Table of change in volume per atom, maximum gap near the Fermi level and distance to the site's neighbours for point defects in crystals that contain aluminium

Calculated values of change in volume per atom, maximum gap near the Fermi level and distance to the site's neighbours are given below for 10 point defects in crystals that contain aluminium. All were obtained with PBEsol in VASP 6.6.1.

\begin{tabular}{lrrrrr}
\hline
crystal & crystal structure & defect & change in volume (\%) & max. gap near the Fermi level (eV) & mean distance to neighbours (Å) \\
\hline
AlIn2As3 & I-4m2 & Si-doped, cell of 30 atoms & 0.0 & 0.30 & 2.50 \\
Al5SbAs2P2 & Imm2 & Sn-doped, cell of 30 atoms & 2.5 & 0.81 & 2.60 \\
GaAlN2 & Pmn2\_1 & Pb-doped, cell of 32 atoms & 3.6 & 1.73 & 2.25 \\
AlGaO3 & Cm & 16.7\% Sn & 4.0 & 2.45 & 2.15 \\
Al2B3N5 & Cm & 16.7\% Si & 4.7 & 2.31 & 1.77 \\
Al4SbP3 & P-43m & Si-doped, cell of 32 atoms & -1.5 & 0.49 & 2.39 \\
AlInP2 & P-4m2 & 25\% Sn & 0.7 & 0.60 & 2.58 \\
Al2Ga2As3P & Pm & 16.7\% Si & -0.3 & 0.52 & 2.41 \\
AlN & wurtzite & 12.5\% Zn & 1.8 & 3.49 & 1.99 \\
Al2Ga3InP6 & Pmm2 & Pb-doped, cell of 24 atoms & 3.3 & 0.59 & 2.65 \\
\hline
\end{tabular}

Of the crystals listed, AlN with 12.5% Zn has the largest maximum gap near the Fermi level, at 3.49 eV, and Si-doped AlIn2As3 the smallest, at 0.30 eV. The maximum gap near the Fermi level and the change in volume per atom tend to rise together, with a larger maximum gap near the Fermi level usually accompanied by a larger change in volume per atom. The tendency does not hold for AlN with 12.5% Zn compared with Pb-doped GaAlN2. With maximum gap near the Fermi level values of 3.49 eV and 1.73 eV, their changes in volume per atom are 1.8 % and 3.6 %, so the change in volume per atom of AlN with 12.5% Zn is smaller. Among the 3 crystals that contain nitrogen, the maximum gap near the Fermi level averages 2.51 eV, against 0.82 eV among the others.